## Calculated density of states near the Fermi level and surface energy for films with (100) faces

The table below lists density of states near the Fermi level and surface energy for 10 films with (100) faces. All values were calculated with PBEsol in GPAW 26.7.0.

| crystal | crystal structure | film | DOS within 0.2 eV of the Fermi level (states/eV per atom) | surface energy (J/m²) |
|---|---|---|---|---|
| HfTa4C5(100) | C2/m | 4.6 Å | 0.58 | 4.2 |
| BaPtSi3(100) | I4mm | 6.6 Å | 0.50 | 1.0 |
| Ba3Al2Si2(100) | Immm | 8.5 Å | 0.85 | 0.8 |
| Ni4SiGe(100) | Pmn2_1 | 7.5 Å | 0.66 | 2.0 |
| TaMoC2(100) | Imm2 | 8.8 Å | 0.54 | 3.2 |
| TiGa3(100) | I4/mmm | 3.7 Å | 0.85 | 1.6 |
| TiSi2(100) | Cmcm | 7.0 Å | 0.60 | 2.2 |
| VO2(100) | rutile | 11.4 Å | 0.46 | 0.7 |
| CaCoNiAs2(100) | I-4m2 | 4.0 Å | 0.64 | 1.0 |
| TiW(100) | Cmmm | 7.8 Å | 1.28 | 2.8 |

In this set, the density of states near the Fermi level doesn't follow the surface energy in any clear direction. TiW(100) comes out with the highest density of states near the Fermi level, 1.28 states/eV per atom. At the other end is VO2(100), with 0.46 states/eV per atom.